Minimum direct gap, density and lattice parameter a for crystals of space group P2/m that contain sulfur

Calculated values of minimum direct gap, density and lattice parameter a for 9 crystals of space group P2/m that contain sulfur follow. Method: r2SCAN+D3(BJ). Program: VASP 6.6.1. The mean atomic mass requires no calculation beyond the formula.

```
crystal  minimum direct gap (eV)  density (g/cm³)  mean atomic mass (u)  a (Å)
TiPtS4                      0.80              5.4                    62  5.641
ZrPtS4                      1.13              5.6                    69  5.774
GeSn3S8                     1.40              4.3                    57  8.580
GeSeS                       0.43              4.8                    61  6.028
HfPtS4                      1.21              6.8                    84  5.777
ZrSnS4                      0.99              4.1                    56  5.896
Mo2Se3S                     1.38              6.4                    77  5.656
Sn2Se3S                     1.19              5.5                    84  6.549
SnSeS                       1.32              5.2                    77  6.107
```

A higher density mostly goes with a higher mean atomic mass in this table. Compare Mo2Se3S and Sn2Se3S: density 6.4 g/cm³ against 5.5 g/cm³, mean atomic mass 77 u against 84 u. Despite the higher density, Mo2Se3S has the lower mean atomic mass.

Why Sn2Se3S is less dense than Mo2Se3S despite heavier atoms: they take up more room (25.5 Å³ per atom against 19.8 Å³). ZrPtS4 and Sn2Se3S have nearly the same density (5.6 g/cm³ and 5.5 g/cm³) but clearly different mean atomic mass (69 u and 84 u).